Calculated density, maximum zone-centre phonon frequency without LO shift and mean nearest-neighbour distance for crystals that contain selenium

Calculations with PBEsol+D3 in SIESTA 5.4.2 were carried out for 11 crystals that contain selenium. The table lists the resulting density, maximum zone-centre phonon frequency without LO shift and mean nearest-neighbour distance.

```
crystal,structure,density (g/cm³),"max. phonon at Γ, no LO shift (cm⁻¹)",mean nearest-neighbour distance (Å)
Hg5TeSe4,I-4m2,8.04,186.76,2.67
As2Te2Se,R-3m,6.25,221.19,2.82
In2TeSe,P6_3mc,5.71,222.66,2.74
Zn3Te2Se,P3m1,5.62,240.28,2.53
SrMgSe2,R-3m,4.58,264.26,2.85
Na3CaLuSe4,P-43m,3.87,274.87,2.73
Hg2SeS,P3m1,7.91,290.06,2.58
RbMg2AsSe,I-4m2,3.03,324.96,2.67
Zn6Te3SeS2,P31m,5.31,328.44,2.41
Mg4TeSe3,P-43m,3.47,333.28,2.60
Al2SeS,P6_3mc,3.01,490.85,2.39
```

- Of all entries, Al2SeS had the highest maximum zone-centre phonon frequency without LO shift (490.85 cm⁻¹) and Hg5TeSe4 the lowest (186.76 cm⁻¹).
- As a rule, where the maximum zone-centre phonon frequency without LO shift was higher, the density was lower.
- Against the tendency, Hg2SeS shows a higher maximum zone-centre phonon frequency without LO shift than Zn3Te2Se (290.06 cm⁻¹ vs. 240.28 cm⁻¹), while its density is higher (7.91 g/cm³ vs. 5.62 g/cm³).
- Similar maximum zone-centre phonon frequency without LO shift did not mean similar density here: RbMg2AsSe and Zn6Te3SeS2 had 324.96 cm⁻¹ and 328.44 cm⁻¹, but 3.03 g/cm³ and 5.31 g/cm³.